## Mean nearest-neighbour distance and surface energy for a set of films that contain titanium

The mean nearest-neighbour distance and surface energy of 8 films that contain titanium are listed below. They were computed with MACE 0.3.16, using MACE-MPA-0.

```
crystal          crystal structure    film  mean nearest-neighbour distance (Å)  surface energy (J/m²)
TiAl2(100)                    Cmmm   3.9 Å                                 2.75                   1.71
TiMo5(101)                  P4/mmm   6.0 Å                                 2.58                   2.99
TiTaSi2Ge2(110)               F222   8.5 Å                                 2.55                   2.02
HfTi2N3(110)                I4/mmm   6.5 Å                                 2.10                   1.39
Sr2ZrTiO6(100)                I4/m   5.7 Å                                 2.03                   0.76
TiSnO4(010)                   Cmmm  10.0 Å                                 1.99                   0.83
ZrTi3O8(100)                  Cmmm   9.9 Å                                 1.92                   0.63
ZrTiO4(100)                   C2/m   6.1 Å                                 1.91                   0.52
```

In most cases, a larger mean nearest-neighbour distance goes with a higher surface energy. TiAl2(100) and TiMo5(101) go against this tendency. The mean nearest-neighbour distance of TiAl2(100) is larger, 2.75 Å against 2.58 Å. Yet its surface energy is lower, 1.71 J/m² against 2.99 J/m². Of all crystals in the table, TiAl2(100) has the largest mean nearest-neighbour distance, at 2.75 Å. The smallest mean nearest-neighbour distance belongs to ZrTiO4(100), at 1.91 Å.